The change in volume per atom and density of states near the Fermi level of point defects in crystals that contain gold from calculation

For 8 point defects in crystals that contain gold, the table gives the change in volume per atom and density of states near the Fermi level as calculated with r2SCAN+SOC in the unnamed plane-wave code.

```
crystal   crystal structure                      defect  change in volume (%)  DOS within 0.4 eV of the Fermi level (states/eV per atom)
CaAu2Ge2             I4/mmm  Sb-doped, cell of 25 atoms                  2.46                                                      0.285
Au                      fcc  Zr-doped, cell of 27 atoms                  0.91                                                      0.377
CuAu                 P4/mmm  Cd-doped, cell of 32 atoms                  0.45                                                      0.281
Cu3Au            Cu3Au type  Ag-doped, cell of 32 atoms                 -0.04                                                      0.285
Nb3Au2               I4/mmm  Pt-doped, cell of 25 atoms                 -0.34                                                      0.658
AuSn              NiAs type  Ta-doped, cell of 32 atoms                 -0.86                                                      0.394
Ti3Au                 Pm-3n                    12.5% Ni                 -1.09                                                      1.041
Au5Sn                   R32  Re-doped, cell of 24 atoms                 -1.96                                                      0.415
```

In the table, the highest density of states near the Fermi level belongs to Ti3Au with 12.5% Ni (1.041 states/eV per atom) and the lowest density of states near the Fermi level to Cd-doped CuAu (0.281 states/eV per atom). The crystals with a larger change in volume per atom mostly have a lower density of states near the Fermi level. Compared with Cd-doped CuAu, Sb-doped CaAu2Ge2 has the larger change in volume per atom (2.46 % against 0.45 %), yet its density of states near the Fermi level is higher, at 0.285 states/eV per atom against 0.281 states/eV per atom.